Density of states near the Fermi level, mean nearest-neighbour distance and density of crystals of space group P4/mmm that contain molybdenum

The table below lists 10 crystals of space group P4/mmm that contain molybdenum with their density of states near the Fermi level, mean nearest-neighbour distance and density, all calculated with PBE in SIESTA 5.4.2.

| crystal | DOS within 0.2 eV of the Fermi level (states/eV per atom) | mean nearest-neighbour distance (Å) | density (g/cm³) |
|---|---|---|---|
| ReMoO6 | 0.2 | 1.8870 | 5.7 |
| Nb2RuMo | 0.5 | 2.7712 | 9.7 |
| K2TiMoO6 | 0.1 | 2.1026 | 4.3 |
| K2HfMoO6 | 0.1 | 2.1507 | 5.6 |
| TaMo3 | 0.5 | 2.7614 | 11.9 |
| Co2CuMo | 1.2 | 2.5369 | 9.6 |
| Ti2RuMo | 0.8 | 2.6981 | 7.9 |
| VMoN2 | 0.8 | 2.1288 | 7.5 |
| K2ZrMoO6 | 0.1 | 2.1560 | 4.4 |
| KYMo2O6 | 0.4 | 2.1299 | 5.5 |

- There is a tendency for the density to be higher where the density of states near the Fermi level is higher.
- The trend breaks for Co2CuMo and TaMo3. Although Co2CuMo has the higher density of states near the Fermi level of the two (1.2 states/eV per atom and 0.5 states/eV per atom), its density is lower, at 9.6 g/cm³ against 11.9 g/cm³.
- The trend also fails for Ti2RuMo and Nb2RuMo. For Ti2RuMo the density of states near the Fermi level is 0.8 states/eV per atom, against 0.5 states/eV per atom for Nb2RuMo, so its density of states near the Fermi level is higher. Its density, however, is lower: 7.9 g/cm³ compared with 9.7 g/cm³.
- Split the table into the 5 crystals that contain oxygen and the others: the mean density of states near the Fermi level is 0.2 states/eV per atom for the first group and 0.8 states/eV per atom for the second.